The table below collects the c-axis phonon-limited resistivity at 300 K, c-axis product of resistivity and mean free path and elastic constant C13 for 8 crystals of space group P3m1, computed with PBEsol in the unnamed code.

```
crystal,c-axis phonon-limited resistivity at 300 K (μΩ cm),c-axis product of resistivity and mean free path (×10⁻¹⁶ Ω m²),C13 (GPa)
NiRhRu2,14,5.99,176.3
WMoC,9,6.18,232.5
Ta3VN2,17,11.04,206.9
Al2CuAg,11,11.99,78.1
NiAuPdSn,21,14.35,95.8
Hf2TiC2N,18,19.68,133.4
NbAlC2,45,34.31,130.1
Ga2InAsN2,86,146.61,69.3
```

If we look down the elastic constant C13 column, WMoC has the highest elastic constant C13, 232.5 GPa, while Ga2InAsN2 has the lowest elastic constant C13, 69.3 GPa. As a rough rule in this table, a larger c-axis product of resistivity and mean free path goes along with a lower elastic constant C13, with some exceptions. Not every pair fits. With 19.68 ×10⁻¹⁶ Ω m², Hf2TiC2N has a larger c-axis product of resistivity and mean free path than Al2CuAg (11.99 ×10⁻¹⁶ Ω m²), and still its elastic constant C13 of 133.4 GPa is higher than that of Al2CuAg, 78.1 GPa.